## Lattice parameter c, formation energy, lattice parameter b and volume per atom across a set of crystals of space group Pm that contain phosphorus

The table below lists the lattice parameter c, formation energy, lattice parameter b and volume per atom of 10 crystals of space group Pm that contain phosphorus. All values were calculated with LDA in GPAW.

| crystal | c (Å) | formation energy (eV/atom) | b (Å) | volume per atom (Å³) |
|---|---|---|---|---|
| AlGa3As2P2 | 6.753 | −0.38 | 3.902 | 21.16 |
| Al3GaAs2P2 | 6.761 | −0.48 | 3.904 | 21.19 |
| Al3GaAs3P | 6.818 | −0.45 | 3.941 | 21.76 |
| Al3SbAs3P | 6.895 | −0.23 | 3.930 | 22.73 |
| Al3InAs3P | 6.936 | −0.41 | 4.004 | 22.84 |
| Al4SbAs2P | 8.072 | −0.40 | 4.031 | 23.12 |
| Ga2In2As3P | 8.190 | −0.26 | 4.070 | 23.99 |
| GaIn3SbAs2P | 8.468 | −0.18 | 4.212 | 26.63 |
| In4SbAs2P | 8.599 | −0.17 | 4.287 | 27.91 |
| Ga2Sb2As3P | 9.872 | −0.05 | 3.879 | 25.01 |

In this table, a larger lattice parameter c mostly comes with a larger volume per atom. We should read this as a tendency, since not every pair of crystals follows it. Ga2Sb2As3P does not follow this pattern. Its lattice parameter c of 9.872 Å is larger than the 8.468 Å of GaIn3SbAs2P, yet its volume per atom, 25.01 Å³, is smaller than that of GaIn3SbAs2P (26.63 Å³). The 6 crystals that contain aluminium have a mean lattice parameter c of 7.039 Å, while the rest have a mean of 8.782 Å.